PBEsol calculations in CP2K 2026.2 give the minimum direct gap, mean nearest-neighbour distance, formation energy and density of the 18 crystals that contain aluminium listed here.

<table>
<tr><th>crystal</th><th>minimum direct gap (eV)</th><th>mean nearest-neighbour distance (Å)</th><th>formation energy (eV/atom)</th><th>density (g/cm³)</th></tr>
<tr><td>LaAlO3 (R-3c)</td><td>3.906</td><td>2.03</td><td>-3.35</td><td>6.480</td></tr>
<tr><td>LaAlO3 (Imma)</td><td>3.645</td><td>2.02</td><td>-3.35</td><td>6.482</td></tr>
<tr><td>LuAlO3 (R-3c)</td><td>5.011</td><td>1.95</td><td>-3.33</td><td>8.368</td></tr>
<tr><td>TaAlO4 (Cmmm)</td><td>1.968</td><td>1.95</td><td>-3.02</td><td>7.283</td></tr>
<tr><td>LuAl2GaO6 (R3)</td><td>3.806</td><td>1.93</td><td>-2.85</td><td>6.517</td></tr>
<tr><td>AlGa3O6 (R3)</td><td>3.198</td><td>1.92</td><td>-2.17</td><td>5.764</td></tr>
<tr><td>Sc5AlN6 (P31m)</td><td>0.564</td><td>2.05</td><td>-1.84</td><td>3.667</td></tr>
<tr><td>AlBi3O6 (R3)</td><td>2.338</td><td>2.08</td><td>-1.45</td><td>8.582</td></tr>
<tr><td>AlBN2 (R3m)</td><td>3.810</td><td>1.65</td><td>-1.07</td><td>3.303</td></tr>
<tr><td>GaAlN2 (R3m)</td><td>2.530</td><td>1.91</td><td>-1.05</td><td>4.667</td></tr>
<tr><td>Al3Ga2InN6 (Cm)</td><td>1.792</td><td>1.93</td><td>-0.92</td><td>4.955</td></tr>
<tr><td>YAlInN3 (P3m1)</td><td>1.920</td><td>2.25</td><td>-0.90</td><td>6.338</td></tr>
<tr><td>Al2B3PN4 (Imm2)</td><td>0.885</td><td>1.75</td><td>-0.89</td><td>3.261</td></tr>
<tr><td>Al2SeS (Pmn2_1)</td><td>1.800</td><td>2.38</td><td>-0.69</td><td>2.807</td></tr>
<tr><td>InAlN2 (R3m)</td><td>0.765</td><td>1.96</td><td>-0.65</td><td>5.371</td></tr>
<tr><td>Al4InP5 (R3m)</td><td>1.932</td><td>2.39</td><td>-0.51</td><td>2.888</td></tr>
<tr><td>Al3Ga2InAs6 (Cm)</td><td>0.687</td><td>2.49</td><td>-0.33</td><td>4.477</td></tr>
<tr><td>AlSb (wurtzite)</td><td>0.869</td><td>2.69</td><td>-0.11</td><td>4.095</td></tr>
</table>

Density and formation energy tend to move in opposite directions, a higher density mostly paired with a lower formation energy. Exceptions exist. For InAlN2, the density is 5.371 g/cm³ and the formation energy -0.65 eV/atom, for AlBN2 they are 3.303 g/cm³ and -1.07 eV/atom, so the density of InAlN2 is higher while its formation energy is higher. The mean density is 7.068 g/cm³ among the 7 crystals that contain oxygen and 4.166 g/cm³ among the rest. Of all entries, AlBi3O6 has the highest density (8.582 g/cm³) and Al2SeS the lowest (2.807 g/cm³).